The table below lists the change in volume per atom and maximum atomic spin moment of 15 point defects in crystals that contain oxygen, calculated with LDA in Quantum ESPRESSO 7.5.

```json
[
  {"crystal": "Si2CO6", "crystal structure": "C2", "defect": "Al-doped, cell of 36 atoms", "change in volume (%)": 6.2, "max. spin moment of an atom (μB)": 0.09},
  {"crystal": "BaSrCuBrO2", "crystal structure": "R3m", "defect": "K-doped, cell of 24 atoms", "change in volume (%)": -0.6, "max. spin moment of an atom (μB)": 0.15},
  {"crystal": "NbAlO4", "crystal structure": "Cmmm", "defect": "F-doped, cell of 24 atoms", "change in volume (%)": 0.6, "max. spin moment of an atom (μB)": 0.15},
  {"crystal": "InCuO2", "crystal structure": "P6_3/mmc", "defect": "6.25% N", "change in volume (%)": 0.3, "max. spin moment of an atom (μB)": 0.17},
  {"crystal": "In2O3", "crystal structure": "R-3c", "defect": "25% Li", "change in volume (%)": -4.2, "max. spin moment of an atom (μB)": 0.34},
  {"crystal": "AlGaIn2O6", "crystal structure": "P-6m2", "defect": "N-doped, cell of 40 atoms", "change in volume (%)": 0.4, "max. spin moment of an atom (μB)": 0.42},
  {"crystal": "SrTiO3", "crystal structure": "I4/mcm", "defect": "16.7% N", "change in volume (%)": 1.9, "max. spin moment of an atom (μB)": 0.49},
  {"crystal": "LaAlO3", "crystal structure": "R-3c", "defect": "16.7% N", "change in volume (%)": 1.5, "max. spin moment of an atom (μB)": 0.53},
  {"crystal": "ZrO2", "crystal structure": "Pca2_1", "defect": "12.5% N", "change in volume (%)": 1.3, "max. spin moment of an atom (μB)": 0.59},
  {"crystal": "CaO", "crystal structure": "rock salt", "defect": "12.5% Ge", "change in volume (%)": 11.3, "max. spin moment of an atom (μB)": 0.59},
  {"crystal": "Li7TaO6", "crystal structure": "R3", "defect": "14.3% Ni", "change in volume (%)": 2.3, "max. spin moment of an atom (μB)": 0.89},
  {"crystal": "TiNbPb2O6", "crystal structure": "P4/mmm", "defect": "V-doped, cell of 40 atoms", "change in volume (%)": -0.4, "max. spin moment of an atom (μB)": 1.20},
  {"crystal": "Li3Ti2Ni2O8", "crystal structure": "C2/m", "defect": "Co-doped, cell of 30 atoms", "change in volume (%)": -0.5, "max. spin moment of an atom (μB)": 1.44},
  {"crystal": "CdO", "crystal structure": "rock salt", "defect": "Cr-doped, cell of 32 atoms", "change in volume (%)": -1.0, "max. spin moment of an atom (μB)": 2.40},
  {"crystal": "Li2MnO3", "crystal structure": "C2/m", "defect": "Pt-doped, cell of 36 atoms", "change in volume (%)": 4.5, "max. spin moment of an atom (μB)": 2.58}
]
```

The maximum atomic spin moment and the change in volume per atom show no clear relation in this table. Reading down the change in volume per atom column, the largest value is that of CaO with 12.5% Ge, 11.3 %, and the smallest value is that of In2O3 with 25% Li, -4.2 %.